# Results for films that contain silicon: density of states near the Fermi level and work function

The table lists the density of states near the Fermi level and work function of 11 films that contain silicon, which I calculated with PBEsol in GPAW. All structures come from an earlier relaxation with r2SCAN.

```
crystal            crystal structure    film  DOS within 0.2 eV of the Fermi level (states/eV per atom)  work function (eV)
Pt2SiGe(100)                  Pmn2_1   3.6 Å                                                      0.583                 4.8
Si3Ge2SnC2(11-20)               P3m1   5.4 Å                                                      0.326                 4.6
BaSi2(10-11)                  P6/mmm   8.7 Å                                                      0.413                 3.1
Zr3Si(100)                    P4_2/n  10.9 Å                                                      1.141                 3.6
SrAlSi(11-20)                  P-6m2   8.5 Å                                                      0.473                 3.7
MoSiC2(11-20)                   P3m1   4.6 Å                                                      0.487                 4.7
HfTiSi2Ge2(110)                 F222   6.4 Å                                                      0.461                 4.6
HfTiSiGe(010)                 P2_1/m   7.4 Å                                                      0.646                 3.9
VSi2(11-20)                   P6_222   9.8 Å                                                      0.692                 4.3
TiTaSi4(110)                    F222   8.3 Å                                                      0.555                 4.2
NbWSi2C4(11-20)                 P3m1   4.7 Å                                                      0.263                 4.4
```

In this table I see no clear relation between the work function and the density of states near the Fermi level.